Minimum direct gap and formation energy of crystals that contain potassium

What follows are the calculated minimum direct gap and formation energy of 10 crystals that contain potassium. The method was PBE, and the program was VASP.

| crystal | minimum direct gap (eV) | formation energy (eV/atom) |
|---|---|---|
| KTaO3 (cubic perovskite) | 2.74 | −2.674 |
| K2GeAs2 (Ibam) | 0.91 | −0.404 |
| K3BrCl2 (P-6m2) | 4.31 | −1.892 |
| Rb3K3Ag2O2 (Pmmm) | 0.19 | −0.569 |
| K2SnBr6 (P2_1/c) | 1.81 | −1.286 |
| KLi2AuO2 (Imm2) | 0.71 | −1.002 |
| CsK3Cl4 (R-3m) | 4.93 | −1.976 |
| KLaHf2Se6 (P4/mmm) | 0.59 | −1.350 |
| KNbO3 (cubic perovskite) | 2.17 | −2.549 |
| K3P (P6_3/mmc) | 0.29 | −0.224 |

In most cases, the crystals with the higher formation energy show the smaller minimum direct gap. Compare K2GeAs2 with KLaHf2Se6. The formation energy is −0.404 eV/atom for K2GeAs2 and −1.350 eV/atom for KLaHf2Se6. The minimum direct gap is 0.91 eV for K2GeAs2 and 0.59 eV for KLaHf2Se6. So K2GeAs2 has the higher formation energy but the larger minimum direct gap. A similar case involves K3BrCl2 and KNbO3. Here K3BrCl2 has the higher formation energy of the two, −1.892 eV/atom compared with −2.549 eV/atom. But its minimum direct gap, 4.31 eV, is larger than the 2.17 eV found for KNbO3. Of all the crystals here, K3P has the highest formation energy, at −0.224 eV/atom. KTaO3 has the lowest, at −2.674 eV/atom.